The table lists the density and band gap of 7 crystals of space group P-3m1, calculated with RPBE in VASP. The mean atomic mass is given by the composition and needs no calculation.

```
crystal    density (g/cm³)  band gap (eV)  mean atomic mass (u)
SiCO4                  2.0            1.4                    17
TiSiO4                 1.9            3.2                    23
Al2Ni                  4.4            0.0                    38
HfSiO4                 3.3            4.0                    45
BaMg2P2                3.1            1.2                    50
Nb4Si2CN               6.6            0.0                    57
HfW3Mo2N6             13.2            0.0                    84
```

Crystals that contain oxygen, 3 in number, have a mean band gap of 2.9 eV, while the rest average 0.3 eV. Most crystals with a higher density show a smaller band gap. HfSiO4 has a higher density than SiCO4, 3.3 g/cm³ against 2.0 g/cm³. Its band gap is nevertheless larger, 4.0 eV against 1.4 eV. RPBE usually overestimates volumes slightly. As a result, it slightly underestimates densities.